The outward shift of the neighbours, maximum shift of a host atom and maximum gap near the Fermi level of 6 lanthanum vacancies are listed in the table below. All values were calculated with PBEsol in VASP.

```
crystal   crystal structure                                                                 defect  mean outward shift of neighbours (Å)  max. shift of a host atom (Å)  max. gap near the Fermi level (eV)
KLaO2                  R-3m                                           La vacancy, cell of 27 atoms                                 0.416                          0.421                                4.12
La5YO9                   R3                             La vacancy (site 3 of 3), cell of 29 atoms                                 0.158                          0.264                                3.94
LaNbO4               I4_1/a                                           La vacancy, cell of 23 atoms                                 0.199                          0.413                                3.73
La2SeO2                C2/m  La vacancy, +1% biaxial strain in the (10-10) plane, cell of 29 atoms                                 0.347                          0.408                                2.72
LaCuSeO              P4/nmm                                           La vacancy, cell of 31 atoms                                 0.222                          0.222                                1.86
La4Se3O4               Amm2                             La vacancy (site 2 of 3), cell of 32 atoms                                 0.350                          0.427                                0.48
```

Values of the outward shift of the neighbours range from 0.158 Å for the La vacancy in La5YO9 to 0.416 Å for the La vacancy in KLaO2. In most cases, the maximum shift of a host atom is larger where the outward shift of the neighbours is larger. The tendency does not hold for the La vacancy in KLaO2 and the La vacancy in La4Se3O4. With an outward shift of the neighbours of 0.416 Å, the La vacancy in KLaO2 exceeds the La vacancy in La4Se3O4 (0.350 Å), but its maximum shift of a host atom, 0.421 Å, is smaller than that of the La vacancy in La4Se3O4, 0.427 Å.